Below are 10 crystals of space group P6_3/mmc. The mean nearest-neighbour distance, transverse speed of sound, elastic constant C33 and Young's modulus in the table come from MACE-MPA-0 calculations run in MACE.

| crystal | mean nearest-neighbour distance (Å) | transverse speed of sound (km/s) | C33 (GPa) | Young's modulus (GPa) |
|---|---|---|---|---|
| PbBiO2 | 2.336 | 1.72 | 229 | 72.11 |
| Nb2BAs | 2.386 | 3.74 | 319 | 272.16 |
| Cr2AlB | 2.175 | 4.68 | 341 | 280.33 |
| ThHfPd6 | 2.841 | 2.23 | 240 | 165.24 |
| ScHfSi | 2.778 | 2.65 | 245 | 135.97 |
| Na2AgSn | 3.053 | 1.66 | 43 | 31.27 |
| LaZnPd2 | 2.781 | 1.87 | 105 | 76.90 |
| ThPd3 | 2.898 | 2.04 | 204 | 137.37 |
| NaTaO2 | 2.211 | 3.46 | 288 | 265.22 |
| ThPt3 | 2.877 | 1.77 | 223 | 150.21 |

There is a tendency for the elastic constant C33 to be lower where the mean nearest-neighbour distance is larger. ScHfSi and PbBiO2 go against this: the mean nearest-neighbour distance of ScHfSi is larger (2.778 Å against 2.336 Å), yet its elastic constant C33 is higher (245 GPa against 229 GPa). The mean nearest-neighbour distance ranges from 2.175 Å for Cr2AlB up to 3.053 Å for Na2AgSn. ScHfSi and LaZnPd2 have nearly the same mean nearest-neighbour distance (2.778 Å and 2.781 Å), but clearly different elastic constants C33: 245 GPa and 105 GPa.